For 9 crystals of space group Cmmm that contain oxygen, we calculated the minimum direct gap and formation energy with r2SCAN, using the unnamed plane-wave code, and the results are collected in the table below. The mean atomic mass listed here is fixed by the formula and is therefore not an outcome of the calculations.

| crystal | minimum direct gap (eV) | mean atomic mass (u) | formation energy (eV/atom) |
|---|---|---|---|
| Nb2O5 | 2.68 | 38.0 | -2.86 |
| ZrGeO4 | 1.99 | 38.0 | -2.66 |
| ZrTiO4 | 2.66 | 33.8 | -3.46 |
| MoSeO6 | 0.52 | 33.9 | -1.05 |
| ScTaO4 | 3.13 | 48.3 | -3.43 |
| GeSnO4 | 1.83 | 42.6 | -1.79 |
| WMoO6 | 0.55 | 47.0 | -2.11 |
| Ta2O5 | 3.32 | 63.1 | -3.07 |
| BaSrHf2O6 | 4.36 | 67.8 | -3.63 |

The minimum direct gap ranges from 0.52 eV for MoSeO6 up to 4.36 eV for BaSrHf2O6. There is a broad tendency for the formation energy to be lower in crystals whose minimum direct gap is larger. Compare Ta2O5 with ZrTiO4. The minimum direct gap is larger for Ta2O5 (3.32 eV against 2.66 eV), but the formation energy of Ta2O5 is higher (-3.07 eV/atom against -3.46 eV/atom).